The lattice parameter a, Debye temperature, density and elastic constant C11 of crystals of space group P4mm that contain platinum

Below are 14 crystals of space group P4mm that contain platinum with their lattice parameter a, Debye temperature, density and elastic constant C11. Every value comes from an EAM calculation in LAMMPS 22 Jul 2025.

```
crystal,a (Å),elastic Debye temperature (K),density (g/cm³),C11 (GPa)
Fe7CoNi5Pt,2.5480,325.11,9.64,244.19
Fe6Co6NiPt,2.8429,390.40,9.76,225.02
Co3NiCu5Pt,2.5404,348.02,10.64,255.90
FeCo2Ni4Pt,3.5833,358.58,11.10,231.01
FeNi4Pd2Pt,3.7249,318.80,11.75,226.12
CoNi4Pd2Pt,3.6942,327.91,11.82,239.92
FeCoNiPt,2.6375,281.01,12.91,265.53
CoCu2Pt,2.6179,287.35,13.04,223.70
CoNiCuPt,2.6153,304.59,13.06,246.55
CoNi2Pt,2.5904,316.69,13.13,284.01
Co3Pd3Pt2,3.8011,305.14,13.79,292.22
Fe2Pd3Pt3,3.8100,300.32,15.19,291.07
Fe2Co3Cu2Pt7,2.6580,273.50,16.44,318.60
Ni3PdPt4,3.8078,275.64,16.61,290.98
```

There is a tendency for the Debye temperature to be lower in crystals whose density is higher. The tendency does not hold for Co3Pd3Pt2 and FeCoNiPt. The density of Co3Pd3Pt2 is higher (13.79 g/cm³ against 12.91 g/cm³), but its Debye temperature is higher (305.14 K against 281.01 K). Another exception: FeCo2Ni4Pt has a higher density than Fe7CoNi5Pt (11.10 g/cm³ against 9.64 g/cm³), yet its Debye temperature is higher, 358.58 K compared with 325.11 K.